Listed: shear modulus and elastic constant C11 of 12 crystals of space group I-4, computed with MACE-MPA-0 in MACE.

| crystal | shear modulus (GPa) | C11 (GPa) |
|---|---|---|
| AlGa4P5 | 42 | 130.9 |
| AlGaAg2S4 | 19 | 74.9 |
| Ga2CdO4 | 28 | 104.2 |
| TiSi5N8 | 100 | 306.4 |
| ZrSiGeSnO8 | 53 | 323.3 |
| Be2GeSnAs4 | 36 | 95.5 |
| AlPS4 | 16 | 46.3 |
| AgGeBO4 | 35 | 178.8 |
| AlAg2BS4 | 23 | 104.2 |
| Zn4SiGeO8 | 41 | 152.7 |
| YV2BiO8 | 51 | 213.1 |
| AgPbBO4 | 14 | 116.6 |

TiSi5N8 has the highest shear modulus in the table, at 100 GPa. AgPbBO4 has the lowest, at 14 GPa. A tendency is seen: as the shear modulus rises, the elastic constant C11 mostly rises with it. Against this trend, the elastic constant C11 of Be2GeSnAs4 (95.5 GPa) is lower than that of AgPbBO4 (116.6 GPa), even though the shear modulus of Be2GeSnAs4 (36 GPa) is higher than that of AgPbBO4 (14 GPa). The mean shear modulus is 65 GPa for the 3 crystals that contain silicon and 29 GPa for all others. Calculations like these leave open whether all of the crystals can be made. Some of them are only known on paper.